## Table of band gaps for crystals that contain copper

I ran r2SCAN calculations in VASP 6.6.1 for 7 crystals that contain copper, and the table collects their band gaps. The crystal structures were relaxed with r2SCAN+D3(BJ) before these calculations. The mean atomic mass is not a calculated result. It follows from the formula.

```
crystal  structure  mean atomic mass (u)  band gap (eV)
CuC2N3        Cmcm                    22           2.36
CuAs2O4   P4_2/mbc                    40           1.55
GaCuCl4       P2/m                    46           1.02
CuTe2I      P2_1/c                   111           0.90
CuS       wurtzite                    48           0.00
CuS      rock salt                    48           0.00
CuS       P6_3/mmc                    48           0.00
```

- Of the entries, 3 contain sulfur. Their mean band gap is 0.00 eV, while the other crystals come to 1.46 eV.
- Where the mean atomic mass is higher, the band gap is usually smaller.
- One case against the trend: for CuTe2I the mean atomic mass is 111 u and the band gap is 0.90 eV, for CuS (wurtzite) the mean atomic mass is 48 u and the band gap is 0.00 eV. The higher mean atomic mass here comes with the larger band gap.